# Mean nearest-neighbour distance and formation energy for crystals of space group Amm2

Calculations with PET-OMAD-S in UPET supplied the mean nearest-neighbour distance and formation energy shown here for 8 crystals of space group Amm2. Values of mean atomic mass follow from the formula alone.

```
crystal      mean atomic mass (u)  mean nearest-neighbour distance (Å)  formation energy (eV/atom)
Mg5Al3                       25.3                                 2.98                       0.030
Ti3WSi8                      46.0                                 2.48                      -0.529
ZnCd3TeSe2S                  90.0                                 2.55                      -0.496
Au4SiPbP4                   114.7                                 2.34                      -0.021
Si4GeC3                      27.6                                 1.96                       0.153
In4Sb3N                     104.8                                 2.49                       0.144
Cu3Au3Sn2                   127.4                                 2.65                      -0.025
CdSnSbCl                     97.1                                 2.95                      -0.255
```

Comparing formation energy with mean nearest-neighbour distance across the entries reveals no clear pattern. At 0.153 eV/atom, the formation energy of Si4GeC3 is the highest listed. Ti3WSi8 sits at the other end with -0.529 eV/atom.